**Crystals of space group R3m: calculated mean nearest-neighbour distance and density**

This table collects WC results for the mean nearest-neighbour distance and density of 15 crystals of space group R3m. I performed the calculations with Quantum ESPRESSO 7.5. The mean atomic mass is taken from the formula of each crystal and does not come from the computations.

| crystal | mean atomic mass (u) | mean nearest-neighbour distance (Å) | density (g/cm³) |
|---|---|---|---|
| Hf2GeSn | 137 | 2.7543 | 10.399 |
| Cd2TeSe | 108 | 2.6833 | 5.724 |
| GeTe | 100 | 2.8296 | 6.338 |
| BaSrIN | 91 | 2.8749 | 5.364 |
| AlInSbAs | 85 | 2.5519 | 4.921 |
| BaSrBrN | 80 | 2.8074 | 5.089 |
| Si2GeSn | 62 | 2.4462 | 4.285 |
| NaAgBrF | 57 | 2.5320 | 4.991 |
| CoPdSO | 53 | 2.0193 | 7.066 |
| BaTiO3 | 47 | 2.0633 | 6.040 |
| AgAsO3 | 46 | 1.8267 | 5.543 |
| MgSnN2 | 43 | 2.0505 | 5.025 |
| B2SbN | 39 | 1.7745 | 5.511 |
| KNbO3 | 36 | 2.0741 | 4.646 |
| B2AsN | 28 | 1.7155 | 4.714 |

A higher mean atomic mass mostly goes along with a larger mean nearest-neighbour distance in this set. An exception: Hf2GeSn has a higher mean atomic mass than BaSrIN (137 u against 91 u), yet its mean nearest-neighbour distance of 2.7543 Å is smaller than the 2.8749 Å of BaSrIN. Of all entries, BaSrIN has the largest mean nearest-neighbour distance (2.8749 Å) and B2AsN the smallest (1.7155 Å).